For 17 point defects in crystals that contain magnesium, the maximum shift of a host atom, outward shift of the neighbours, maximum gap near the Fermi level and defect formation energy were calculated with PBE using VASP 6.6.1 and are given below.

| crystal | crystal structure | defect | max. shift of a host atom (Å) | mean outward shift of neighbours (Å) | max. gap near the Fermi level (eV) | defect formation energy (eV) |
|---|---|---|---|---|---|---|
| Mg2SiO4 | spinel | Mg-on-Si antisite, cell of 56 atoms | 0.267 | 0.3 | 4.76 | 6.18 |
| Mg2SiGeO6 | R3 | Si-on-Ge antisite, cell of 40 atoms | 0.112 | −0.1 | 4.48 | −2.86 |
| Mg2Al3GaO8 | C2/m | Al vacancy (4-fold site), cell of 27 atoms | 0.264 | 0.2 | 3.01 | 11.90 |
| MgZn2CdS4 | Pm | Mg-on-Zn antisite (site 1 of 2), cell of 32 atoms | 0.081 | 0.1 | 2.01 | −1.22 |
| MgGeO3 | R32 | Ge-on-Mg antisite, cell of 40 atoms | 0.184 | 0.1 | 1.98 | 5.20 |
| MgZnO2 | P3m1 | Mg-on-Zn antisite, cell of 36 atoms | 0.039 | 0.0 | 1.89 | −2.44 |
| MgTe | Cmc2_1 | Te vacancy, +1.5% biaxial strain in the (10-10) plane, cell of 31 atoms | 0.498 | −0.3 | 1.58 | 1.93 |
| Mg3Zn3SeS5 | P3m1 | S vacancy (site 3 of 5), cell of 35 atoms | 0.268 | −0.2 | 1.49 | 4.15 |
| MgZn3O4 | Amm2 | Mg vacancy, cell of 31 atoms | 0.355 | 0.3 | 1.42 | 7.83 |
| MgZnGa4O8 | F-43m | O vacancy (next to 3 Ga and 1 Mg), cell of 27 atoms | 0.051 | 0.0 | 1.21 | 5.24 |
| Mg3ZnO4 | R-3m | O vacancy (next to 6 Mg), cell of 31 atoms | 0.016 | 0.0 | 1.16 | 6.64 |
| MgZn2O3 | Cmc2_1 | O vacancy (next to 3 Mg and 1 Zn), cell of 23 atoms | 0.282 | 0.0 | 1.09 | 5.33 |
| Mg2Sn3O8 | P6_3mc | O vacancy (next to 3 Sn), cell of 25 atoms | 0.081 | 0.0 | 1.08 | 3.77 |
| MgZn2CdTe2Se2 | Cmm2 | Mg-on-Zn antisite, cell of 32 atoms | 0.105 | 0.1 | 0.97 | −0.98 |
| MgZnTe2 | Pmn2_1 | Zn-on-Te antisite (next to 3 Mg and 1 Zn), cell of 32 atoms | 1.212 | 0.2 | 0.88 | 3.57 |
| Mg2Zn2HgTe5 | R3m | Te vacancy (site 4 of 5), cell of 29 atoms | 1.204 | 0.0 | 0.82 | 2.77 |
| Mg2ZnCdO4 | P4mm | Mg-on-Cd antisite, cell of 32 atoms | 0.135 | −0.1 | 0.45 | −3.85 |

Values of maximum gap near the Fermi level extend from 0.45 eV, calculated for the Mg-on-Cd antisite in Mg2ZnCdO4, up to 4.76 eV, calculated for the Mg-on-Si antisite in Mg2SiO4. The outward shift of the neighbours and the maximum gap near the Fermi level vary largely independently of each other in the table. Crystals that contain zinc, 11 in number, average 1.22 eV in maximum gap near the Fermi level, while the remaining crystals average 2.81 eV. All defects are taken as neutral. Their energies are given for atoms exchanged with the pure elements.